### Electron affinity and band gap across films with (010) faces

Here are 11 films with (010) faces. Their electron affinity and band gap were calculated with HSE06@PBE in GPAW 26.7.0. Geometries come from an earlier relaxation with PBE.

| crystal | crystal structure | film | electron affinity (eV) | band gap (eV) |
|---|---|---|---|---|
| GaAlSb2(010) | Cm | 4.4 Å | 3.59 | 1.704 |
| Al3GaAs3P(010) | Cm | 6.0 Å | 4.77 | 0.996 |
| Si2Sn(010) | Imm2 | 18.6 Å, H-capped | 3.69 | 1.025 |
| Cd4Te3Se(010) | Cm | 4.6 Å | 3.29 | 2.835 |
| AlGa2N3(010) | Imm2 | 9.5 Å | 3.57 | 3.184 |
| BiSeCl(010) | Pnma | 4.2 Å | 3.24 | 3.175 |
| ZnCdHgTe3(010) | – | 9 Å, Te at the surface | 3.83 | 1.720 |
| SiO2(010) | Pna2_1 | 7.1 Å | 4.00 | 5.452 |
| CaF2(010) | Pnma | 7.3 Å | 1.13 | 8.652 |
| AlGa2P2N(010) | – | 7 Å, P at the surface | 3.50 | 2.547 |
| Al5GaAs4P2(010) | Cm | 6.0 Å | 4.74 | 0.975 |

Where the band gap is larger, the electron affinity is mostly smaller. SiO2(010) and AlGa2P2N(010) go against this: SiO2(010) has the larger band gap (5.452 eV vs 2.547 eV), yet its electron affinity is larger (4.00 eV vs 3.50 eV). Cd4Te3Se(010) and AlGa2N3(010) go against the trend too. The band gap is larger for AlGa2N3(010) (3.184 eV against 2.835 eV), but the electron affinity of AlGa2N3(010) is larger (3.57 eV against 3.29 eV). The band gap ranges from 0.975 eV for Al5GaAs4P2(010) to 8.652 eV for CaF2(010).